### Data set on crystals of three elements, with volume per atom and shear modulus

The values below were calculated, not measured. They cover volume per atom and shear modulus for 11 crystals of three elements and were obtained with MACE-MPA-0 in MACE.

| crystal | volume per atom (Å³) | shear modulus (GPa) |
|---|---|---|
| Si3Ge3Sn2 (Pm) | 25.0 | 31 |
| Ga2SiO5 (Pnma) | 11.7 | 60 |
| Fe3CoB2 (Fmm2) | 8.9 | 152 |
| Ge6SnPb (Pm) | 26.9 | 23 |
| Ga2CoIr (P4/mmm) | 13.3 | 54 |
| Li2MgP (Pnma) | 16.5 | 25 |
| Au3Pd3Ir4 (Pmmm) | 15.6 | 69 |
| SiGe2C3 (Cm) | 12.1 | 65 |
| MnZn2Te3 (Imm2) | 30.8 | 17 |
| TiCrN2 (P4/nmm) | 9.1 | 96 |
| MgNi5Te6 (P-31m) | 19.9 | 26 |

Where the volume per atom was larger, the shear modulus was mostly lower. Si3Ge3Sn2 and Li2MgP did not fit the tendency. Si3Ge3Sn2 had the larger volume per atom, 25.0 Å³ against 16.5 Å³, and still the higher shear modulus, 31 GPa against 25 GPa. In shear modulus, the table spanned 17 GPa (MnZn2Te3) to 152 GPa (Fe3CoB2).